**Computed lattice parameter a, formation energy and minimum direct gap of crystals of space group P6_3mc that contain carbon**

The following table presents the lattice parameter a, formation energy and minimum direct gap of 11 crystals of space group P6_3mc that contain carbon, as calculated with PBE using GPAW.

\begin{tabular}{lrrr}
\hline
crystal & a (Å) & formation energy (eV/atom) & minimum direct gap (eV) \\
\hline
Si2GeC3 & 3.1545 & -0.0227 & 3.2 \\
AlGaCO & 3.1547 & -0.7334 & 0.7 \\
ScAlCO & 3.2588 & -1.7378 & 2.3 \\
AlInCO & 3.3202 & -0.6125 & 0.3 \\
NbAlC2 & 3.4048 & 0.0371 & 1.2 \\
VInC2 & 3.4328 & 0.6431 & 0.7 \\
NbGaC2 & 3.4340 & 0.3123 & 1.0 \\
TaGaC2 & 3.4393 & 0.2806 & 1.1 \\
TaInC2 & 3.5627 & 0.4583 & 1.1 \\
NbInC2 & 3.5627 & 0.4862 & 1.0 \\
NbTlC2 & 3.6065 & 0.8019 & 0.5 \\
\hline
\end{tabular}

As a rule, though with some deviations, the crystals whose lattice parameter a is larger are also those whose formation energy is higher. One deviation concerns ScAlCO and Si2GeC3. The lattice parameter a is larger for ScAlCO, at 3.2588 Å against 3.1545 Å, but the formation energy of ScAlCO, -1.7378 eV/atom, is lower than that of Si2GeC3, -0.0227 eV/atom. These calculations make no statement about whether the crystals can all be obtained, and certain of them are known only as computed structures.